Here we collect 15 point defects in crystals that contain oxygen. For each, the distance to the site's neighbours and maximum atomic spin moment were calculated with r2SCAN, using the unnamed code.

```json
[
  {"crystal": "InBO3", "crystal structure": "R-3c", "defect": "N-doped, cell of 40 atoms", "mean distance to neighbours (Å)": 1.4522, "max. spin moment of an atom (μB)": 0.45},
  {"crystal": "CO2", "crystal structure": "P3_121", "defect": "Al-doped, cell of 54 atoms", "mean distance to neighbours (Å)": 1.6920, "max. spin moment of an atom (μB)": 0.09},
  {"crystal": "BeO", "crystal structure": "P4_2/mnm", "defect": "H-doped, cell of 64 atoms", "mean distance to neighbours (Å)": 1.7271, "max. spin moment of an atom (μB)": 0.08},
  {"crystal": "HfO2", "crystal structure": "P4_2/nmc", "defect": "25% Fe", "mean distance to neighbours (Å)": 1.8036, "max. spin moment of an atom (μB)": 3.20},
  {"crystal": "YTaO4", "crystal structure": "C2/c", "defect": "25% Mo", "mean distance to neighbours (Å)": 1.8742, "max. spin moment of an atom (μB)": 0.55},
  {"crystal": "Mg2VO4", "crystal structure": "spinel", "defect": "Fe-doped, cell of 28 atoms", "mean distance to neighbours (Å)": 1.9049, "max. spin moment of an atom (μB)": 3.90},
  {"crystal": "MgZnO2", "crystal structure": "P3m1", "defect": "Cu-doped, cell of 32 atoms", "mean distance to neighbours (Å)": 1.9853, "max. spin moment of an atom (μB)": 0.62},
  {"crystal": "Fe2O3", "crystal structure": "R-3c", "defect": "Ni-doped, cell of 40 atoms", "mean distance to neighbours (Å)": 2.0631, "max. spin moment of an atom (μB)": 4.07},
  {"crystal": "YScTa2O8", "crystal structure": "P2", "defect": "Hf-doped, cell of 48 atoms", "mean distance to neighbours (Å)": 2.1166, "max. spin moment of an atom (μB)": 0.08},
  {"crystal": "MgRh2O4", "crystal structure": "spinel", "defect": "Au-doped, cell of 56 atoms", "mean distance to neighbours (Å)": 2.1974, "max. spin moment of an atom (μB)": 0.10},
  {"crystal": "Mg2Zn3O5", "crystal structure": "R-3m", "defect": "16.7% Cu", "mean distance to neighbours (Å)": 2.2103, "max. spin moment of an atom (μB)": 0.65},
  {"crystal": "Zr2HfTiO8", "crystal structure": "P2", "defect": "F-doped, cell of 48 atoms", "mean distance to neighbours (Å)": 2.2383, "max. spin moment of an atom (μB)": 0.21},
  {"crystal": "GaAgO2", "crystal structure": "R-3m", "defect": "Pb-doped, cell of 28 atoms", "mean distance to neighbours (Å)": 2.3235, "max. spin moment of an atom (μB)": 0.09},
  {"crystal": "Ba2LaRuO6", "crystal structure": "R-3", "defect": "Cl-doped, cell of 30 atoms", "mean distance to neighbours (Å)": 2.4203, "max. spin moment of an atom (μB)": 1.75},
  {"crystal": "Ba2AlOsO6", "crystal structure": "Fm-3m", "defect": "La-doped, cell of 30 atoms", "mean distance to neighbours (Å)": 2.7209, "max. spin moment of an atom (μB)": 1.26}
]
```

If we compare the maximum atomic spin moment with the distance to the site's neighbours, no consistent pattern appears for these crystals.